Using MACE-MPA-0+D3(BJ) as implemented in MACE 0.3.16, we computed the volume per atom and density of 10 crystals with the rock-salt structure. The table below summarizes these values. The column for mean atomic mass is derived from each formula and does not depend on the calculations.

<table>
<tr><th>crystal</th><th>mean atomic mass (u)</th><th>volume per atom (Å³)</th><th>density (g/cm³)</th></tr>
<tr><td>CdS</td><td>72.2</td><td>20.05</td><td>5.98</td></tr>
<tr><td>BaTe</td><td>132.5</td><td>42.74</td><td>5.15</td></tr>
<tr><td>ZnS</td><td>48.7</td><td>15.84</td><td>5.11</td></tr>
<tr><td>CsF</td><td>76.0</td><td>27.37</td><td>4.61</td></tr>
<tr><td>CsI</td><td>129.9</td><td>55.43</td><td>3.89</td></tr>
<tr><td>CsBr</td><td>106.4</td><td>46.98</td><td>3.76</td></tr>
<tr><td>LiBr</td><td>43.4</td><td>19.70</td><td>3.66</td></tr>
<tr><td>CaO</td><td>28.0</td><td>13.70</td><td>3.40</td></tr>
<tr><td>CaS</td><td>36.1</td><td>22.49</td><td>2.66</td></tr>
<tr><td>LiCl</td><td>21.2</td><td>16.49</td><td>2.13</td></tr>
</table>

- The volume per atom ranges from 13.70 Å³ for CaO up to 55.43 Å³ for CsI.
- In general, the volume per atom is larger where the mean atomic mass is higher, although the trend is not strict.
- An exception is ZnS: its mean atomic mass is higher than that of CaS (48.7 u against 36.1 u), yet its volume per atom is smaller (15.84 Å³ against 22.49 Å³).
- Of the entries, 3 crystals contain caesium, and their mean volume per atom is 43.26 Å³, whereas the remaining crystals average 21.57 Å³.